### Computed values of substitution energy and density of states near the Fermi level for cadmium-doped crystals that contain phosphorus

The substitution energy and density of states near the Fermi level of 8 cadmium-doped crystals that contain phosphorus were calculated with r2SCAN by means of VASP. The values are reported in the table below.

| crystal | crystal structure | defect | substitution energy (eV) | DOS within 0.4 eV of the Fermi level (states/eV per atom) |
|---|---|---|---|---|
| Ga4PN3 | P3m1 | Cd-doped, cell of 32 atoms | 1.1 | 0.05 |
| Li2CuP | P6_3/mmc | Cd-doped, cell of 32 atoms | 2.1 | 0.08 |
| AlInSbP | P3m1 | Cd-doped, cell of 36 atoms | 0.1 | 0.10 |
| Ga4Sb3P | P-43m | Cd-doped, cell of 32 atoms | 0.7 | 0.19 |
| MoP2 | Cmc2_1 | Cd-doped, cell of 36 atoms | 4.3 | 0.22 |
| GaPt5P | P4/mmm | Cd-doped, cell of 28 atoms | 0.5 | 0.23 |
| Ca2Cu6P5 | I4/mmm | Cd-doped, cell of 26 atoms | 3.5 | 0.23 |
| LiNi2P2 | I4/mmm | Cd-doped, cell of 25 atoms | 1.9 | 0.48 |

At one end of the range lies Cd-doped LiNi2P2, with a density of states near the Fermi level of 0.48 states/eV per atom, and at the other end lies Cd-doped Ga4PN3, with a density of states near the Fermi level of 0.05 states/eV per atom. The density of states near the Fermi level and the substitution energy do not appear to be related in any clear way for the crystals listed here. Only neutral defects are considered, and the atoms added or removed are exchanged with the pure elements.